Calculated maximum atomic spin moment, distance to the site's neighbours and maximum gap near the Fermi level of phosphorus-doped crystals that contain oxygen

The maximum atomic spin moment, distance to the site's neighbours and maximum gap near the Fermi level of 13 phosphorus-doped crystals that contain oxygen were computed with r2SCAN. VASP was used for all runs, and the table shows the results.

```
crystal    crystal structure                     defect  max. spin moment of an atom (μB)  mean distance to neighbours (Å)  max. gap near the Fermi level (eV)
LiO                 P6_3/mmc  P-doped, cell of 32 atoms                               0.3                             1.67                               0.767
Ag3SeNO3                 R3c  P-doped, cell of 32 atoms                               0.2                             1.57                               0.864
Zr2HfTiO8               Cmmm  P-doped, cell of 24 atoms                               0.3                             2.47                               0.867
ScZnGaO4                 R3m  P-doped, cell of 28 atoms                               0.3                             2.46                               1.037
ScAl2GaO6               Imm2  P-doped, cell of 40 atoms                               0.3                             2.30                               1.107
NaNO2                   Imm2  P-doped, cell of 32 atoms                               0.2                             1.56                               1.188
In2SiGeO7                 Cm  P-doped, cell of 33 atoms                               0.4                             2.19                               1.361
ZrO2                P4_2/nmc  P-doped, cell of 24 atoms                               0.3                             2.39                               1.544
AlInO3              P6_3/mmc  P-doped, cell of 30 atoms                               0.3                             2.24                               1.670
SrCaO2                  R-3m  P-doped, cell of 28 atoms                               0.3                             2.76                               1.774
AlHO2                   Pa-3  P-doped, cell of 32 atoms                               0.4                             1.76                               2.365
NiN2O6                  Pa-3  P-doped, cell of 36 atoms                               1.7                             1.47                               2.841
Al2O3                    R-3  P-doped, cell of 40 atoms                               0.4                             2.29                               2.889
```

Of all crystals in the table, P-doped SrCaO2 has the largest distance to the site's neighbours and P-doped NiN2O6 the smallest. No clear link between the maximum atomic spin moment and the distance to the site's neighbours appears in these results. The 3 crystals that contain nitrogen have a mean distance to the site's neighbours of 1.53 Å. The others have a mean of 2.25 Å.